**Densities of states near the Fermi level of crystals that contain nitrogen**

Below are 13 crystals that contain nitrogen. Their densities of states near the Fermi level were calculated with PBEsol. The program was SIESTA. These calculations start from structures relaxed with LDA. The mean atomic mass is not a result of the calculations. It follows from the formula.

```
crystal     structure  DOS within 0.2 eV of the Fermi level (states/eV per atom)  mean atomic mass (u)
HfCrW2N2         P4mm                                                      0.350                 104.4
HfWN2           P-6m2                                                      0.168                  97.6
In4As3N           R3m                                                      0.096                  87.3
WMoN2            Pnnm                                                      0.413                  77.0
TaMoN2          P-6m2                                                      0.500                  76.2
ZrHfN2          P-6m2                                                      0.248                  74.4
Sc3AuN          Pm-3m                                                      1.315                  69.2
HfVN2           P-6m2                                                      0.416                  64.4
HfTiN2          P-6m2                                                      0.256                  63.6
MoN         NiAs type                                                      0.456                  55.0
NbMoN2          P-3m1                                                      0.354                  54.2
Nb2VN3          P-6m2                                                      0.146                  46.5
Al2Ga2AsN3         Cm                                                      0.047                  38.8
```

No crystal in the table has a density of states near the Fermi level above that of Sc3AuN, which is 1.315 states/eV per atom. No crystal has one below that of Al2Ga2AsN3, which is 0.047 states/eV per atom. Sort the crystals by mean atomic mass. The density of states near the Fermi level then follows no clear trend.